**Calculated density and Poisson's ratio of crystals of four elements**

We calculated the density and Poisson's ratio of 11 crystals of four elements with PBE in CP2K and list the results below.

| crystal | structure | density (g/cm³) | Poisson's ratio |
|---|---|---|---|
| Al3Ga2InP6 | P31m | 3.31 | 0.254 |
| CdPbTeSe | R3m | 7.38 | 0.314 |
| Na4NbSbAs4 | I222 | 3.41 | 0.341 |
| CsAlSO | Imma | 3.50 | 0.275 |
| TaMnAlCo | F-43m | 10.21 | 0.249 |
| AlBPN | Pmc2_1 | 2.93 | 0.261 |
| LaScB2O6 | R-3 | 4.13 | 0.337 |
| Ba4TiSn3O12 | Im-3m | 6.53 | 0.216 |
| MnAlCoSi | F-43m | 6.32 | 0.265 |
| CrReW2O12 | I4/mmm | 6.25 | 0.262 |
| HfZn2GeO6 | R3 | 7.31 | 0.291 |

Between the density and the Poisson's ratio of these crystals there is no clear connection. At the top of the Poisson's ratio scale stands Na4NbSbAs4 with 0.341, at the bottom Ba4TiSn3O12 with 0.216. Some of the crystals considered exist only on paper, and calculations of this kind cannot show whether all of them can be made.